### Results for crystals that contain tin: minimum direct gaps

Below are minimum direct gaps for 9 crystals that contain tin, as obtained from calculations with mBJ in VASP. The geometries were taken from a previous relaxation with rev-vdW-DF2. Unlike the other columns, the mean atomic mass does not come from the calculations but from the formula.

```
crystal    structure  mean atomic mass (u)  minimum direct gap (eV)
ZnSnO2        P2_1/m                  54.0                    2.242
ZnSnO2          P4mm                  54.0                    2.721
GeSnO2          Pma2                  55.8                    2.779
Sn3SO6        P2_1/m                  48.4                    2.760
TaSn2BiO6       Pmm2                  72.3                    2.701
SnSe            Pnma                  98.8                    1.057
GeSnSe2         P4mm                  87.3                    0.598
GeSnO2          P4mm                  55.8                    2.333
MgSnO2        P4/nmm                  43.8                    2.779
```

Where the minimum direct gap is larger, the mean atomic mass is usually lower. The tendency does not hold for GeSnO2 (Pma2) compared with ZnSnO2 (P2_1/m). With minimum direct gap values of 2.779 eV and 2.242 eV, their mean atomic masses are 55.8 u and 54.0 u, so the mean atomic mass of GeSnO2 (Pma2) is higher.